All layer spacing and energy above the bulk values in the following table come from SevenNet-l3i5+D3(BJ) calculations in SevenNet. The table covers 6 sheets that contain nitrogen.

```
crystal,layer spacing (Å),energy above the bulk (J/m²)
SnH4N2F2,4.8825,0.5
In2NCl,5.4346,0.4
ZrHf3N4Cl4,9.1859,0.3
ZrHfN2Cl2,9.1924,0.3
ZrNCl,9.2131,0.3
Zr2BrN2Cl,9.4676,0.3
```

The largest layer spacing in the table belongs to Zr2BrN2Cl (9.4676 Å), the smallest to SnH4N2F2 (4.8825 Å). In most cases, the crystals whose layer spacing is larger are those whose energy above the bulk is lower.